The table below lists the Poisson's ratio and elastic constant C44 of 8 crystals that contain nitrogen, all calculated with PET-OMAD-S in UPET 0.3.1.

| crystal | structure | Poisson's ratio | C44 (GPa) |
|---|---|---|---|
| Ga7As3N4 | R3m | 0.3181 | 47.3 |
| HfZnN2 | I4_1/amd | 0.2896 | 110.8 |
| Mg4HfN4 | P-43m | 0.2734 | 64.8 |
| YInN2 | R-3m | 0.2843 | 72.0 |
| TaN | NiAs type | 0.2532 | 216.3 |
| Nb2MoCN2 | P3m1 | 0.3942 | 39.4 |
| TaWMoN3 | P3m1 | 0.3088 | 122.2 |
| Hf2NbCN2 | P3m1 | 0.2391 | 201.1 |

The elastic constant C44 is highest for TaN and lowest for Nb2MoCN2, with values of 216.3 GPa and 39.4 GPa respectively. In general, the Poisson's ratio falls as the elastic constant C44 rises, though not in every case. A case that does not fit is the comparison of TaWMoN3 (elastic constant C44 122.2 GPa, Poisson's ratio 0.3088) with Mg4HfN4 (elastic constant C44 64.8 GPa, Poisson's ratio 0.2734), where the higher elastic constant C44 is accompanied by a higher Poisson's ratio.